We have now calculated the densities of states near the Fermi level for 12 crystals of four elements, using vdW-DF-cx in VASP, and the results are collected in the table. All geometries come from an earlier relaxation with PBE+D3(BJ). The mean atomic mass in the table follows from the formula alone, so no calculation was needed for it.

```
crystal             DOS within 0.2 eV of the Fermi level (states/eV per atom)  mean atomic mass (u)
VWAs2Cl2 (P-6m2)                                                        0.614                    76
NbPtSe2S2 (P3m1)                                                        0.614                    85
TaSbAs2Cl2 (P-6m2)                                                      0.514                    87
VGaSe2S2 (P-4m2)                                                        0.494                    57
TaMoAs2Cl2 (Cm)                                                         0.486                    83
NbMoSe2S2 (P3m1)                                                        0.469                    68
NbWSe2S2 (P3m1)                                                         0.463                    83
TaBi2SbCl2 (P-6m2)                                                      0.449                   132
PdPtTe2Se2 (Pm)                                                         0.432                   119
VSbAs2F2 (P-6m2)                                                        0.365                    60
WSnSeS3 (P3m1)                                                          0.282                    80
HfWSe2S2 (P3m1)                                                         0.174                    97
```

The density of states near the Fermi level and the mean atomic mass don't seem to be connected in any clear way here.